For 12 crystals of space group Pnma, the minimum direct gaps were calculated with LDA. The calculations were done in VASP. The table shows the results. The crystal structures had been relaxed with r2SCAN+D3(BJ) before these calculations. Unlike the other values, the mean atomic mass is not a result of the calculations. It is taken from the formula.

| crystal | minimum direct gap (eV) | mean atomic mass (u) |
|---|---|---|
| CO2 | 6.5 | 15 |
| CS2 | 2.9 | 25 |
| H9C14I | 2.5 | 13 |
| SeC2S2N2 | 2.2 | 28 |
| Se2C | 2.2 | 57 |
| BiIO | 2.0 | 117 |
| BiSCl | 1.8 | 92 |
| BiSI | 1.7 | 123 |
| BiSeI | 1.4 | 138 |
| MoSeS | 1.3 | 69 |
| Te2C | 1.0 | 89 |
| Bi2Se3 | 0.9 | 131 |

Crystals with a higher mean atomic mass tend to have a smaller minimum direct gap. This is a general trend and not a strict rule. Comparing BiIO and MoSeS shows an exception. The mean atomic mass is higher for BiIO (117 u) than for MoSeS (69 u). The minimum direct gap, however, is larger for BiIO (2.0 eV) than for MoSeS (1.3 eV). The mean minimum direct gap differs between two groups. It is 2.9 eV for the 6 crystals that contain carbon. It is 1.5 eV for the others.